Results for mean nearest-neighbour distance and surface energy of films that contain lithium

For 15 films that contain lithium, the mean nearest-neighbour distance and surface energy were calculated with SevenNet-l3i5 using SevenNet, and the values are given below.

```
crystal          crystal structure    film  mean nearest-neighbour distance (Å)  surface energy (J/m²)
LiGaO2(001)               P4_12_12   8.0 Å                                 1.85                  1.284
LiCoO2(11-20)                 R-3m   5.6 Å                                 1.89                  1.315
Li2CuO2(010)                  Immm   3.7 Å                                 1.91                  0.544
Li2PdO2(010)                  Immm   5.7 Å                                 1.97                  0.575
Li3Zn2SbO6(010)               C2/m   9.2 Å                                 2.02                  0.892
LiInO2(110)               I4_1/amd   4.6 Å                                 2.05                  1.443
LiCu2P2(100)                I4/mmm   7.8 Å                                 2.31                  0.602
LiFeAs(100)                 P4/nmm   7.6 Å                                 2.45                  0.843
Li2ZnSi3(11-20)               P3m1   8.1 Å                                 2.49                  0.429
Li2AgGe(0001)                 R-3m  14.4 Å                                 2.63                  0.514
NaLiGa2Te4(100)                I-4   6.8 Å                                 2.66                  0.263
LiPd2Bi(110)               Heusler   9.1 Å                                 2.69                  0.347
LiAuSn(11-20)             P6_3/mmc   4.7 Å                                 2.72                  0.420
LiGaAg2(110)               Heusler   4.5 Å                                 2.78                  0.622
Li2Mg(100)                    Cmcm   9.8 Å                                 2.84                  0.369
```

- Where the mean nearest-neighbour distance is larger, the surface energy is mostly lower.
- One exception is given by LiGaAg2(110), whose mean nearest-neighbour distance (2.78 Å) is larger than that of Li2ZnSi3(11-20) (2.49 Å) while its surface energy (0.622 J/m²) is higher than that of Li2ZnSi3(11-20) (0.429 J/m²).
- For Li2Mg(100) a mean nearest-neighbour distance of 2.84 Å was obtained, the largest in the set, and for LiGaO2(001) one of 1.85 Å, the smallest.
- A clear difference in surface energy is found between LiCoO2(11-20) (1.315 J/m²) and Li2CuO2(010) (0.544 J/m²), despite a nearly identical mean nearest-neighbour distance of 1.89 Å and 1.91 Å.